### Density, formation energy, density of states near the Fermi level and volume per atom for a set of crystals that contain palladium

The table below gives the calculated density, formation energy, density of states near the Fermi level and volume per atom of 12 crystals that contain palladium, obtained with PBEsol in GPAW.

```
crystal	structure	density (g/cm³)	formation energy (eV/atom)	DOS within 0.2 eV of the Fermi level (states/eV per atom)	volume per atom (Å³)
PdSb	zinc blende	7.32	0.02	0.72	25.9
AgAu4Pd	P-6m2	16.33	0.01	0.34	17.0
FePd6Pt	P4/mmm	12.85	-0.06	1.17	14.4
PdPtS2	P-3m1	9.43	-0.18	0.42	16.1
PdPtSn8	C222	8.88	-0.31	0.35	23.4
Ti2CuPd	Pmm2	7.62	-0.32	1.05	14.5
Al2Cu2Au3Pd2	P3m1	12.25	-0.37	0.34	14.8
TiPd4Ge	P-6m2	10.24	-0.48	0.72	14.8
Pd3PtSi2Ge2	Pm	9.70	-0.58	0.26	15.3
Y2InPdSn4	P4/mmm	7.96	-0.61	0.48	22.8
LiPd2Ge	Heusler	9.00	-0.61	0.45	13.5
Lu2Pd2Pb	P4/mbm	12.27	-0.82	0.54	20.8
```

Of these crystals, FePd6Pt has the highest density of states near the Fermi level, at 1.17 states/eV per atom, whilst Pd3PtSi2Ge2 has the lowest density of states near the Fermi level, at 0.26 states/eV per atom. Across these crystals, the density of states near the Fermi level shows no clear trend with the density.